For 12 crystals that contain tin, the density, volume per atom and bulk modulus given below were computed with UPET 0.3.1 at the PET-OMAD-S level.

| crystal | structure | density (g/cm³) | volume per atom (Å³) | bulk modulus (GPa) |
|---|---|---|---|---|
| Si3GeSn2 | Cm | 4.420 | 24.69 | 63.00 |
| Ge2Sn | I4_1/amd | 5.487 | 26.63 | 53.09 |
| CdCu2SnSe4 | Ama2 | 5.820 | 24.04 | 55.54 |
| GeSnO3 | cubic perovskite | 6.168 | 12.89 | 167.54 |
| MgZnSn2O6 | R3 | 6.171 | 11.39 | 151.93 |
| SiSnPb | Cm | 6.310 | 31.05 | 43.54 |
| ZnSnN2 | F-43m | 6.507 | 13.53 | 134.73 |
| Ge3Sn3N8 | R-3m | 7.032 | 11.57 | 200.91 |
| GeSn2Pb5 | Pmm2 | 7.537 | 37.07 | 33.89 |
| RhSn | NiAs type | 9.844 | 18.69 | 140.04 |
| Cu2AuPdSn2 | Cmcm | 10.905 | 16.95 | 113.82 |
| CuAuSnBi | P3m1 | 11.275 | 21.66 | 79.62 |

A larger volume per atom is, for the most part, accompanied by a lower bulk modulus. This tendency is not without exceptions. Although Si3GeSn2 has the larger volume per atom (24.69 Å³ against 24.04 Å³ for CdCu2SnSe4), its bulk modulus of 63.00 GPa is higher than that of CdCu2SnSe4, 55.54 GPa. The highest bulk modulus in the table, 200.91 GPa, belongs to Ge3Sn3N8, and the lowest, 33.89 GPa, to GeSn2Pb5.